A table of densities of states near the Fermi level for crystals of space group P-6m2 that contain ruthenium

This table lists the densities of states near the Fermi level of 8 crystals of space group P-6m2 that contain ruthenium. The values were calculated with PBEsol in SIESTA 5.4.2. The atomic positions and cells were relaxed with r2SCAN beforehand. The mean atomic mass depends only on the chemical formula. It is therefore not a calculated property.

| crystal | mean atomic mass (u) | DOS within 0.2 eV of the Fermi level (states/eV per atom) |
|---|---|---|
| CuRu5 | 95 | 0.9 |
| TiRuWC | 86 | 0.5 |
| PtRu9 | 110 | 0.9 |
| AlRu5 | 89 | 0.7 |
| NiRu5 | 94 | 1.0 |
| RhRu9 | 101 | 0.9 |
| PtRu5 | 117 | 0.9 |
| Ta2VRu2N5 | 69 | 0.6 |

Of all crystals in the table, NiRu5 has the highest density of states near the Fermi level, at 1.0 states/eV per atom. TiRuWC has the lowest density of states near the Fermi level, at 0.5 states/eV per atom. Most crystals with a higher density of states near the Fermi level also show a higher mean atomic mass. This does not have to hold for every pair. The trend does not hold for NiRu5 and PtRu9. NiRu5 has a density of states near the Fermi level of 1.0 states/eV per atom, while PtRu9 has 0.9 states/eV per atom. However, NiRu5 has a mean atomic mass of 94 u, which is lower than the 110 u of PtRu9.